## Calculated maximum shift of a host atom, outward shift of the neighbours and defect formation energy of selenium vacancies

Below are maximum shift of a host atom, outward shift of the neighbours and defect formation energy of 12 selenium vacancies, calculated with MACE-MPA-0+D3(BJ) using MACE.

| crystal | crystal structure | defect | max. shift of a host atom (Å) | mean outward shift of neighbours (Å) | defect formation energy (eV) |
|---|---|---|---|---|---|
| K2Se3 | Cmc2_1 | Se vacancy (5-fold site), cell of 29 atoms | 0.70 | −0.6 | −0.590 |
| MgZnSe2 | P3m1 | Se vacancy (site 4 of 6), cell of 35 atoms | 0.40 | −0.4 | 4.215 |
| Bi4Se3 | R-3m | Se vacancy (3-fold site), cell of 27 atoms | 0.35 | −0.4 | 1.826 |
| GaIn3Te2Se2 | P3m1 | Se vacancy (next to 3 In), cell of 31 atoms | 0.32 | −0.3 | 2.430 |
| Cd4Hg2Se3S3 | Cm | Se vacancy (next to 3 Cd and 1 Hg), cell of 23 atoms | 1.76 | −0.2 | 2.032 |
| W4TeSe7 | Pm | Se vacancy (site 4 of 7), cell of 23 atoms | 0.30 | −0.2 | 3.142 |
| GeSb2Te2Se2 | – | Se vacancy (6-fold site), sheet, cell of 27 atoms | 0.23 | −0.2 | 1.444 |
| BiSbSe3 | – | Se vacancy (next to 2 Bi and 1 Sb), sheet, cell of 19 atoms | 0.20 | −0.1 | 1.567 |
| WMo3Se8 | Pmm2 | Se vacancy (site 1 of 4), cell of 23 atoms | 0.04 | 0.0 | 2.922 |
| W3MoSe8 | P-6m2 | Se vacancy (site 1 of 4), cell of 35 atoms | 0.05 | 0.1 | 3.069 |
| Mo4TeSe7 | P3m1 | Se vacancy (site 5 of 7), cell of 35 atoms | 0.09 | 0.1 | 2.958 |
| HfSe2 | CdI2 type | Se vacancy, +0.8% biaxial strain in the (0001) plane, cell of 26 atoms | 0.29 | 0.3 | 0.795 |

The outward shift of the neighbours is largest for the Se vacancy in HfSe2 and smallest for the Se vacancy in K2Se3, at 0.3 Å and −0.6 Å respectively. Crystals with a larger outward shift of the neighbours mostly have a smaller maximum shift of a host atom. The Se vacancy in Cd4Hg2Se3S3 and the Se vacancy in Bi4Se3 go against this: the Se vacancy in Cd4Hg2Se3S3 has the larger outward shift of the neighbours of the two (−0.2 Å against −0.4 Å), yet its maximum shift of a host atom is larger, 1.76 Å against 0.35 Å. The Se vacancy in HfSe2 and the Se vacancy in WMo3Se8 are another exception. The Se vacancy in HfSe2 has the larger outward shift of the neighbours (0.3 Å against 0.0 Å), yet its maximum shift of a host atom is larger, at 0.29 Å compared with 0.04 Å. The 3 crystals that contain molybdenum have a mean outward shift of the neighbours of 0.1 Å, the others one of −0.2 Å. All defects are neutral. Their energies refer to atoms exchanged with the pure elements.